**Formation energy and volume per atom for crystals of space group Pnma that contain silicon**

We calculated formation energy and volume per atom for 15 crystals of space group Pnma that contain silicon. The method was PBE. The program was VASP. The results are listed below. The column of mean atomic mass comes from the chemical formula alone.

| crystal | formation energy (eV/atom) | volume per atom (Å³) | mean atomic mass (u) |
|---|---|---|---|
| PtWSi | -0.28 | 14.7 | 135.67 |
| IrSi | -0.69 | 14.4 | 110.15 |
| PdWSi | -0.20 | 14.8 | 106.12 |
| Hf3FeSi3 | -0.77 | 16.1 | 96.51 |
| Sm2TbFeSi2 | -0.54 | 22.7 | 95.28 |
| Sm3NiSi2 | -0.69 | 23.2 | 94.32 |
| CoWSi | -0.39 | 12.6 | 90.29 |
| LuMnSi2 | -0.51 | 15.8 | 71.52 |
| NiPtSi3 | -0.38 | 14.6 | 67.61 |
| PdSi | -0.54 | 15.0 | 67.25 |
| RhSi | -0.81 | 13.9 | 65.50 |
| CrAgSi | 0.19 | 15.5 | 62.65 |
| MnRhSi | -0.57 | 13.8 | 61.98 |
| YCoSi | -0.73 | 16.7 | 58.64 |
| MnCoSi | -0.44 | 11.9 | 47.32 |

The volume per atom ranges from 11.9 Å³ for MnCoSi to 23.2 Å³ for Sm3NiSi2. Knowing the volume per atom of a crystal here says little about its mean atomic mass. IrSi and NiPtSi3 have nearly the same volume per atom, 14.4 Å³ and 14.6 Å³. Their mean atomic masses differ clearly, at 110.15 u and 67.61 u.